Calculated mean nearest-neighbour distance and surface energy of films that contain barium

I computed the mean nearest-neighbour distance and surface energy of 6 films that contain barium at the SevenNet-l3i5 level with SevenNet, and the table below summarizes the values.

| crystal | crystal structure | film | mean nearest-neighbour distance (Å) | surface energy (J/m²) |
|---|---|---|---|---|
| BaClF(100) | P4/nmm | 10.9 Å | 2.8042 | 0.37 |
| BaNiCuAs2(100) | I-4m2 | 6.3 Å | 2.4932 | 0.52 |
| Ba2Bi2Se3O2(010) | C2/m | 6.2 Å | 2.4321 | 0.57 |
| BaAgP(11-20) | P6_3/mmc | 11.1 Å | 2.7780 | 0.60 |
| BaNi2As2(001) | C2/m | 7.9 Å | 2.4825 | 0.65 |
| Ba2YTaO6(110) | Fm-3m | 8.9 Å | 2.1642 | 1.22 |

The mean nearest-neighbour distance ranges from 2.1642 Å for Ba2YTaO6(110) to 2.8042 Å for BaClF(100). The mean nearest-neighbour distance and the surface energy mostly move in opposite directions in this table: a larger mean nearest-neighbour distance usually goes with a lower surface energy. The tendency does not hold for BaAgP(11-20) and BaNiCuAs2(100). The mean nearest-neighbour distance of BaAgP(11-20) is larger (2.7780 Å, against 2.4932 Å for BaNiCuAs2(100)). Its surface energy is higher (0.60 J/m², against 0.52 J/m²).